The table lists the mean nearest-neighbour distance and formation energy of 10 crystals that contain germanium, calculated with r2SCAN in VASP 6.6.1.

```
crystal         structure  mean nearest-neighbour distance (Å)  formation energy (eV/atom)
Zr2Ge3Sn2C            R3m                                2.472                       0.171
CdGe2Te3            P-3m1                                2.999                      -0.130
AlCoGe               Imma                                2.398                      -0.196
V2Si3Ge                C2                                2.478                      -0.320
Ta4V6SiGe           P-3m1                                2.592                      -0.326
CoPtSiGe           Pmn2_1                                2.347                      -0.428
W2SiGeO8             C2/m                                1.837                      -2.130
HfTiGe2O6          P4/mmm                                2.101                      -2.221
MgZn3Si2Ge2O12         P1                                1.744                      -2.280
HfSiGeO6               P2                                1.689                      -2.774
```

As a tendency, a larger mean nearest-neighbour distance goes with a higher formation energy. For Ta4V6SiGe and Zr2Ge3Sn2C the order is different: Ta4V6SiGe has the larger mean nearest-neighbour distance (2.592 Å versus 2.472 Å), while its formation energy (-0.326 eV/atom) is lower than that of Zr2Ge3Sn2C (0.171 eV/atom). Values of formation energy range from -2.774 eV/atom for HfSiGeO6 to 0.171 eV/atom for Zr2Ge3Sn2C. Splitting the table, the 4 crystals that contain oxygen give a mean formation energy of -2.351 eV/atom, and the rest give -0.205 eV/atom.